# Calculated density, elastic constant C44, longitudinal speed of sound and Debye temperature of crystals of space group R3

Listed are 15 crystals of space group R3 with their density, elastic constant C44, longitudinal speed of sound and Debye temperature, as calculated with PET-OMat-S in UPET.

| crystal | density (g/cm³) | C44 (GPa) | longitudinal speed of sound (km/s) | elastic Debye temperature (K) |
|---|---|---|---|---|
| Fe3RuC4 | 7.409 | 100.57 | 6.92 | 632 |
| Co3IrSi4 | 8.594 | 95.45 | 6.36 | 490 |
| CrFe3O6 | 4.981 | 91.64 | 7.87 | 641 |
| Hf3Si3N8 | 7.328 | 85.70 | 6.01 | 477 |
| ScAl2RuO6 | 4.896 | 81.10 | 7.84 | 627 |
| TiFe2RuO6 | 5.527 | 80.53 | 7.03 | 517 |
| FeNi2TeO6 | 5.981 | 72.58 | 6.43 | 520 |
| TiAl2BiO6 | 6.362 | 69.49 | 6.49 | 533 |
| HfTi2MnO6 | 6.146 | 63.52 | 6.48 | 479 |
| MgTi2CoO6 | 4.325 | 63.16 | 7.78 | 623 |
| ScTi2BiO6 | 6.187 | 55.57 | 5.95 | 421 |
| Fe3PdPt3 | 14.269 | 48.33 | 4.26 | 281 |
| Ru4Ge3C | 9.543 | 43.94 | 5.14 | 353 |
| AlGa2As3 | 4.565 | 32.85 | 4.98 | 335 |
| Pd4Se3S5 | 6.081 | 12.22 | 4.08 | 178 |

Of the crystals listed, Fe3RuC4 has the highest elastic constant C44 (100.57 GPa) and Pd4Se3S5 the lowest elastic constant C44 (12.22 GPa). Crystals with a higher elastic constant C44 generally have a higher Debye temperature. Hf3Si3N8 departs from this: its elastic constant C44 is higher than that of MgTi2CoO6 (85.70 GPa against 63.16 GPa), yet its Debye temperature is lower (477 K against 623 K).